Volume per atom, density and bulk modulus of crystals that contain antimony

Using GPAW with WC, I obtained volume per atom, density and bulk modulus for 6 crystals that contain antimony. These are listed in the table.

| crystal | structure | volume per atom (Å³) | density (g/cm³) | bulk modulus (GPa) |
|---|---|---|---|---|
| ScNiSb | half-Heusler | 18.307 | 6.815 | 115.2 |
| GaB3Sb4 | P-43m | 20.224 | 6.047 | 87.4 |
| GaB3Sb2P2 | Cmm2 | 16.664 | 5.077 | 106.3 |
| InAlSb2 | P-4m2 | 31.506 | 5.077 | 49.4 |
| GaAlSb2 | P-4m2 | 28.812 | 4.902 | 53.8 |
| Al2SbAs | P-4m2 | 25.896 | 4.018 | 62.4 |

As a rule, the volume per atom is smaller where the bulk modulus is higher, though not in every case. An exception is ScNiSb: its bulk modulus (115.2 GPa) is higher than that of GaB3Sb2P2 (106.3 GPa), yet its volume per atom (18.307 Å³) is larger than that of GaB3Sb2P2 (16.664 Å³).

The 3 crystals that contain aluminium have a mean bulk modulus of 55.2 GPa. The others have a mean of 103.0 GPa. The largest value of bulk modulus in this set, 115.2 GPa, is that of ScNiSb. The smallest, 49.4 GPa, is that of InAlSb2.